# Computed formation energy, density and mean nearest-neighbour distance for a set of crystals that contain bromine

For 13 crystals that contain bromine, the table reports the formation energy, density and mean nearest-neighbour distance. All entries come from PET-OMat-S calculations that we run in UPET 0.3.1.

| crystal | structure | formation energy (eV/atom) | density (g/cm³) | mean nearest-neighbour distance (Å) |
|---|---|---|---|---|
| VBrN | Cmmm | -0.395 | 5.289 | 2.12 |
| CuAgBr2 | P3m1 | -0.392 | 5.138 | 2.52 |
| Cs2CdPbBr3Cl3 | Cmmm | -1.527 | 4.211 | 3.00 |
| TaBrN | Cmmm | -0.625 | 8.700 | 2.25 |
| Cs2InBiBr4Cl2 | I4/mmm | -1.419 | 3.932 | 3.10 |
| CsSnBrCl2 | P4/mmm | -1.537 | 3.560 | 3.08 |
| Cs2Li2Br3Cl | P4mm | -1.851 | 3.429 | 2.80 |
| La5Pb3Br | P6_3/mcm | -0.885 | 7.898 | 3.29 |
| KGe2Br5 | I4/mcm | -0.998 | 3.721 | 2.71 |
| Cs2InBiBr6 | Fm-3m | -1.336 | 4.108 | 3.18 |
| KHgBr3 | R3c | -1.071 | 4.619 | 2.90 |
| Na3BrCl2 | I4/mmm | -1.859 | 2.466 | 2.84 |
| YBe2BrN2 | P-6m2 | -0.871 | 4.763 | 2.04 |

The density and the formation energy follow a common trend: where the density is higher, the formation energy is usually higher too. Compared with KGe2Br5, Cs2CdPbBr3Cl3 has a higher density (4.211 g/cm³ against 3.721 g/cm³), yet a lower formation energy (-1.527 eV/atom against -0.998 eV/atom), contrary to the trend. Another exception involves CuAgBr2 and TaBrN. Here TaBrN shows the higher density, 8.700 g/cm³ against 5.138 g/cm³, and nevertheless a lower formation energy, -0.625 eV/atom against -0.392 eV/atom for CuAgBr2. The 5 crystals that contain chlorine have a mean formation energy of -1.639 eV/atom, and the remaining ones a mean formation energy of -0.822 eV/atom. The formation energy ranges from -1.859 eV/atom for Na3BrCl2 to -0.392 eV/atom for CuAgBr2.